Calculated electron affinity, minimum direct gap and ionisation energy of films with (100) faces

This table summarizes electron affinity, minimum direct gap and ionisation energy of 17 films with (100) faces, as computed at the PBEsol level with CP2K. Crystal structures were relaxed beforehand with PBE.

<table>
<tr><th>crystal</th><th>crystal structure</th><th>film</th><th>electron affinity (eV)</th><th>minimum direct gap (eV)</th><th>ionisation energy (eV)</th></tr>
<tr><td>TaVO5(100)</td><td>Pmn2_1</td><td>3.8 Å</td><td>4.9</td><td>2.20</td><td>7.11</td></tr>
<tr><td>TeSe(100)</td><td>C2</td><td>11.0 Å</td><td>4.8</td><td>0.78</td><td>5.44</td></tr>
<tr><td>MgCu2O3(100)</td><td>Pmmn</td><td>8.1 Å</td><td>4.5</td><td>0.25</td><td>4.66</td></tr>
<tr><td>AlGa2Sb2As(100)</td><td>Imm2</td><td>4.3 Å</td><td>4.2</td><td>0.77</td><td>4.94</td></tr>
<tr><td>ZrHfO4(100)</td><td>P2_1</td><td>5.1 Å</td><td>4.0</td><td>3.49</td><td>7.43</td></tr>
<tr><td>NaBiSeS(100)</td><td>Pmn2_1</td><td>8.4 Å</td><td>3.9</td><td>0.56</td><td>4.47</td></tr>
<tr><td>GaAlN2(100)</td><td>Pca2_1</td><td>13.7 Å</td><td>3.7</td><td>2.21</td><td>5.79</td></tr>
<tr><td>AlGa4As5(100)</td><td>I-4</td><td>13.6 Å</td><td>3.6</td><td>0.98</td><td>4.37</td></tr>
<tr><td>Cs2Se3(100)</td><td>Cmc2_1</td><td>12.2 Å</td><td>3.5</td><td>0.84</td><td>4.39</td></tr>
<tr><td>Si4GeSn(100)</td><td>Imm2</td><td>6.0 Å, H-capped</td><td>3.5</td><td>1.05</td><td>4.55</td></tr>
<tr><td>MgSiO3(100)</td><td>C2/m</td><td>18.8 Å</td><td>3.5</td><td>4.41</td><td>7.73</td></tr>
<tr><td>SiO2(100)</td><td>P2_1</td><td>4.4 Å</td><td>3.1</td><td>5.31</td><td>8.36</td></tr>
<tr><td>Al2O3(100)</td><td>C2/m</td><td>5.8 Å</td><td>2.9</td><td>4.10</td><td>7.00</td></tr>
<tr><td>LaCuSeO(100)</td><td>P4/nmm</td><td>4.1 Å</td><td>2.9</td><td>1.16</td><td>4.07</td></tr>
<tr><td>SrBr2(100)</td><td>Pnma</td><td>11.5 Å</td><td>2.9</td><td>4.19</td><td>7.09</td></tr>
<tr><td>ZrO2(100)</td><td>P4_2/nmc</td><td>5.4 Å</td><td>2.3</td><td>2.71</td><td>4.97</td></tr>
<tr><td>Na2PdAs2(100)</td><td>Cmcm</td><td>6.0 Å</td><td>2.2</td><td>0.35</td><td>2.43</td></tr>
</table>

In general, minimum direct gap and ionisation energy rise together in this set. Compared with MgCu2O3(100), LaCuSeO(100) has a larger minimum direct gap (1.16 eV versus 0.25 eV) and yet a lower ionisation energy (4.07 eV versus 4.66 eV). The trend is also broken by AlGa4As5(100), whose minimum direct gap (0.98 eV) is larger than that of AlGa2Sb2As(100) (0.77 eV) but whose ionisation energy (4.37 eV) is lower than the 4.94 eV found for AlGa2Sb2As(100). On average, ionisation energy is 3.91 eV for the 3 crystals that contain arsenic and 5.93 eV for the rest. With 8.36 eV, the ionisation energy of SiO2(100) is the highest in the set. At the other end, Na2PdAs2(100) has 2.43 eV.